Here you will find 8 crystals of four elements with their mean nearest-neighbour distance, shear modulus, Poisson's ratio and Debye temperature, each value calculated using LDA as implemented in SIESTA.

| crystal | structure | mean nearest-neighbour distance (Å) | shear modulus (GPa) | Poisson's ratio | elastic Debye temperature (K) |
|---|---|---|---|---|---|
| Al2Cu2TeS3 | C2 | 2.30 | 32.7 | 0.33 | 342.2 |
| In3AuP2Te2 | P-4m2 | 2.61 | 19.7 | 0.36 | 194.8 |
| TiMnIrGe | F-43m | 2.56 | 112.2 | 0.31 | 437.3 |
| Cd4TeSeS2 | I-42m | 2.56 | 15.6 | 0.38 | 187.9 |
| HfMnIrGe | F-43m | 2.64 | 70.9 | 0.36 | 305.0 |
| GaPb2SbO6 | P4/mmm | 2.10 | 100.5 | 0.26 | 467.1 |
| MgCdHgSe3 | P3m1 | 2.59 | 13.1 | 0.39 | 167.8 |
| Al2GaSb2As | P3m1 | 2.55 | 34.2 | 0.26 | 302.4 |

There is a general tendency for a larger mean nearest-neighbour distance to go with a higher Poisson's ratio. Do not expect it to hold for every pair. Compare HfMnIrGe with MgCdHgSe3. The mean nearest-neighbour distance is 2.64 Å for HfMnIrGe and 2.59 Å for MgCdHgSe3, so HfMnIrGe has the larger mean nearest-neighbour distance. Even so, its Poisson's ratio is lower: 0.36 against 0.39.

Of all entries, HfMnIrGe has the largest mean nearest-neighbour distance (2.64 Å) and GaPb2SbO6 has the smallest mean nearest-neighbour distance (2.10 Å). Although the mean nearest-neighbour distance of Cd4TeSeS2 (2.56 Å) nearly matches that of Al2GaSb2As (2.55 Å), the Poisson's ratio of Cd4TeSeS2 is 0.38, well away from the 0.26 of Al2GaSb2As.